# Calculated elastic constant C13, density, elastic constant C11 and elastic constant C12 of crystals of two elements

Below are the elastic constant C13, density, elastic constant C11 and elastic constant C12 of 7 crystals of two elements. All values come from PBEsol calculations run in the unnamed plane-wave code.

```
crystal,structure,C13 (GPa),density (g/cm³),C11 (GPa),C12 (GPa)
Si3Sb4,P6_3/m,33,4.319,48.39,23.9
CdP2,I4_122,41,4.459,64.70,45.9
Ge3C,P3m1,54,5.626,142.11,65.9
Nb5Mo3,P4/mmm,141,9.416,383.55,133.5
PtTe2,CdI2 type,41,10.290,164.05,54.6
Cu2Ir,I4/mmm,195,14.261,346.89,176.0
Ir3Ge,I4/mcm,227,19.082,490.29,210.3
```

Crystals with a higher elastic constant C12 tend to have a higher density as well, though not in every case. One exception is Ge3C compared with PtTe2: Ge3C has the higher elastic constant C12 of the two (65.9 GPa against 54.6 GPa), yet its density is lower (5.626 g/cm³ against 10.290 g/cm³). The density is highest for Ir3Ge (19.082 g/cm³) and lowest for Si3Sb4 (4.319 g/cm³).